Table: formation energy and density of crystals of four elements

The table lists formation energy and density for 9 crystals of four elements, calculated with r2SCAN+D3(BJ)-ATM in the unnamed plane-wave code. The mean atomic mass follows directly from the formula and is not a calculated value.

| crystal | formation energy (eV/atom) | density (g/cm³) | mean atomic mass (u) |
|---|---|---|---|
| GeSn2Se3S3 (P31m) | −0.40 | 4.975 | 71.46 |
| In6Sb2As3P (Cm) | −0.08 | 6.632 | 99.02 |
| Ge2SnSe3S3 (P31m) | −0.31 | 4.846 | 66.34 |
| AlBPN (P-6m2) | −0.57 | 2.303 | 20.69 |
| TaMoTeS3 (P3m1) | −0.96 | 6.757 | 83.45 |
| ZrNbCN (P4/mmm) | −1.24 | 7.459 | 52.54 |
| In4CdSb4S (R3m) | −0.30 | 5.495 | 109.08 |
| In4SbAsP2 (Pmm2) | −0.29 | 5.271 | 89.74 |
| SbI3ClF7 (P1) | −1.63 | 3.819 | 55.91 |

The formation energy ranges from −1.63 eV/atom for SbI3ClF7 to −0.08 eV/atom for In6Sb2As3P. Crystals with a higher mean atomic mass mostly have a higher formation energy. The comparison between TaMoTeS3 and Ge2SnSe3S3 breaks the pattern. The mean atomic mass is 83.45 u for TaMoTeS3 and 66.34 u for Ge2SnSe3S3, but the formation energy of TaMoTeS3, −0.96 eV/atom, is lower than the −0.31 eV/atom found for Ge2SnSe3S3. The 3 crystals that contain indium have a mean formation energy of −0.22 eV/atom. The others average −0.85 eV/atom.